### A table of maximum atomic spin moment and band gap for crystals of two elements

The table below lists the maximum atomic spin moment and band gap of 8 crystals of two elements, and every value in it was calculated with LDA (VWN) in FLEUR MaX-R8.1. The structures used here were not relaxed with the same method but had been relaxed beforehand with PBE+D3(BJ).

| crystal | structure | max. spin moment of an atom (μB) | band gap (eV) |
|---|---|---|---|
| TiN | I4/mmm | 0.000 | 0.00 |
| VSe2 | CdI2 type | 0.000 | 0.00 |
| VTe2 | CdI2 type | 0.001 | 0.00 |
| CoS | P4/nmm | 0.122 | 0.00 |
| NiBr2 | R-3m | 1.339 | 0.22 |
| VI2 | CdI2 type | 2.560 | 0.62 |
| VCl2 | CdI2 type | 2.562 | 0.73 |
| VBr2 | CdI2 type | 2.575 | 0.68 |

The series VCl2 0.73 eV, VBr2 0.68 eV, VI2 0.62 eV replaces one element by the next one down its group, and the band gap decreases with each replacement. The band gap and the maximum atomic spin moment generally go up together here: where the band gap is larger, the maximum atomic spin moment is usually larger too. The comparison of VCl2 with VBr2 goes against the trend. Although VCl2 has the larger band gap of the two, 0.73 eV rather than 0.68 eV, its maximum atomic spin moment is smaller: 2.562 μB against 2.575 μB. If we separate the crystals that contain vanadium from the others, we find a mean band gap of 0.41 eV for these 5 and 0.07 eV for the remaining ones.